Listed here are 6 crystals that contain tellurium with their transverse speed of sound, volume per atom and Young's modulus. The values come from calculations with PET-OMAD-S, run in UPET.

<table>
<tr><th>crystal</th><th>structure</th><th>transverse speed of sound (km/s)</th><th>volume per atom (Å³)</th><th>Young's modulus (GPa)</th></tr>
<tr><td>MgCd2TeS2</td><td>P3m1</td><td>1.8</td><td>27.0</td><td>40.4</td></tr>
<tr><td>GaHgSbTe</td><td>R3m</td><td>1.6</td><td>31.3</td><td>48.4</td></tr>
<tr><td>HgCdTe2</td><td>P6_3mc</td><td>1.2</td><td>34.4</td><td>28.1</td></tr>
<tr><td>InAuTe2</td><td>R3m</td><td>1.3</td><td>32.9</td><td>32.6</td></tr>
<tr><td>Zn2Sn2TeSe3</td><td>P4/mmm</td><td>2.0</td><td>23.5</td><td>67.7</td></tr>
<tr><td>Mg3ZnTeSe2S</td><td>Amm2</td><td>2.1</td><td>25.8</td><td>42.5</td></tr>
</table>

Crystals with a higher Young's modulus tend to have a smaller volume per atom. Compared with MgCd2TeS2, GaHgSbTe has a higher Young's modulus, 48.4 GPa against 40.4 GPa. Even so, its volume per atom of 31.3 Å³ is larger than that of MgCd2TeS2, 27.0 Å³. The Young's modulus ranges from 28.1 GPa for HgCdTe2 to 67.7 GPa for Zn2Sn2TeSe3.